The following table contains calculated values of the elastic constant C13, elastic constant C12 and band gap for 10 crystals that contain lithium. The calculations were carried out in the unnamed plane-wave code with PBE.

```
crystal     structure  C13 (GPa)  C12 (GPa)  band gap (eV)
LiAgC12        P6/mmm       -0.6       99.1           0.00
LiZnC12        P6/mmm       -0.2       96.4           0.00
LiHgC12        P6/mmm       -0.1       93.6           0.00
Li2AuP       P6_3/mmc       15.0       81.9           0.00
LiBiO3           R-3c       70.0       66.4           0.57
Li2NbSbO6         R-3       97.6       53.3           2.68
Li2TaVO6          R-3      106.8       51.1           1.41
LiAgS          I4/mmm       15.9       42.1           1.94
Li4CuAgSb2        R3m       15.6       29.6           0.38
LiI3O8            P-4       10.5       26.3           3.04
```

Averaged over the 4 crystals that contain oxygen, the band gap is 1.93 eV, and averaged over the others, 0.39 eV. As a rule, the crystals with the higher elastic constant C12 are those with the smaller band gap. This does not hold for Li2NbSbO6 and Li4CuAgSb2. The elastic constant C12 of Li2NbSbO6 is higher (53.3 GPa against 29.6 GPa), but its band gap is larger (2.68 eV against 0.38 eV).